Formation energy and band gap of crystals of space group Imma that contain selenium

I run PBEsol calculations in VASP for 11 crystals of space group Imma that contain selenium, and the table shows the resulting formation energy and band gap. No calculation goes into the mean atomic mass. The formula fixes it.

| crystal | formation energy (eV/atom) | mean atomic mass (u) | band gap (eV) |
|---|---|---|---|
| K2Li2SeS | -1.2347 | 34 | 2.8 |
| Mg4TeSeS2 | -1.2006 | 46 | 0.7 |
| Li2HSeCl | -1.0749 | 26 | 3.1 |
| Mg3ZnTeSe3 | -0.9086 | 63 | 0.6 |
| HfSnSe4 | -0.7805 | 102 | 0.0 |
| BaZrPb2Se7 | -0.7005 | 109 | 0.2 |
| TiSnSe4 | -0.6827 | 80 | 0.0 |
| Pb4SeS3 | -0.5434 | 125 | 0.2 |
| Pb2TeSe | -0.4390 | 155 | 0.0 |
| VSbSe4 | -0.4248 | 81 | 0.0 |
| WSe3 | -0.0759 | 105 | 0.0 |

WSe3 has the highest formation energy in the table, -0.0759 eV/atom, and K2Li2SeS the lowest, -1.2347 eV/atom. Crystals with a higher formation energy mostly have a smaller band gap, though not without exception. Compare Pb4SeS3 with HfSnSe4. The formation energy is -0.5434 eV/atom for Pb4SeS3 and -0.7805 eV/atom for HfSnSe4. The band gap is 0.2 eV and 0.0 eV. So Pb4SeS3 has the higher formation energy and yet the larger band gap.